**Computed substitution energy, change in volume per atom, distance to the site's neighbours and density of states near the Fermi level across point defects in crystals that contain tungsten**

Calculated substitution energy, change in volume per atom, distance to the site's neighbours and density of states near the Fermi level for 9 point defects in crystals that contain tungsten (PBEsol, the unnamed code).

```
crystal    crystal structure                                                              defect  substitution energy (eV)  change in volume (%)  mean distance to neighbours (Å)  DOS within 0.4 eV of the Fermi level (states/eV per atom)
WB3                     R-3m                                           P-doped, cell of 32 atoms                     2.486                   2.6                             1.88                                                        0.2
W4Si5Ge3                Amm2                                          Sn-doped, cell of 24 atoms                     1.158                   2.0                             2.74                                                        0.2
WB2                 P6_3/mmc                                           V-doped, cell of 48 atoms                    −1.247                  −0.6                             2.30                                                        0.3
Ta2W2CN3                P3m1                                           O-doped, cell of 32 atoms                     0.469                   0.7                             2.25                                                        0.3
Nb2WSi3C6               P3m1                                          Sn-doped, cell of 48 atoms                     5.681                   4.0                             2.37                                                        0.3
RuWO4                P-42_1m                                           F-doped, cell of 24 atoms                     0.676                   1.6                             2.14                                                        0.3
Ta2WMoP4                Amm2                                           O-doped, cell of 24 atoms                     0.047                  −1.6                             2.44                                                        0.4
WC                      Immm  O-doped, −1.5% biaxial strain in the (110) plane, cell of 32 atoms                    −2.134                   1.3                             2.37                                                        0.5
W                        bcc                                          Mn-doped, cell of 32 atoms                     0.648                  −0.7                             2.71                                                        0.5
```

Of all entries, Sn-doped Nb2WSi3C6 shows the largest change in volume per atom (4.0 %) and O-doped Ta2WMoP4 the smallest (−1.6 %). In crystals whose change in volume per atom is larger, the substitution energy is mostly higher. Compare O-doped WC with Mn-doped W: O-doped WC has the larger change in volume per atom (1.3 % against −0.7 %) but the lower substitution energy (−2.134 eV against 0.648 eV). Defects are neutral. Energies refer to atoms exchanged with the pure elements.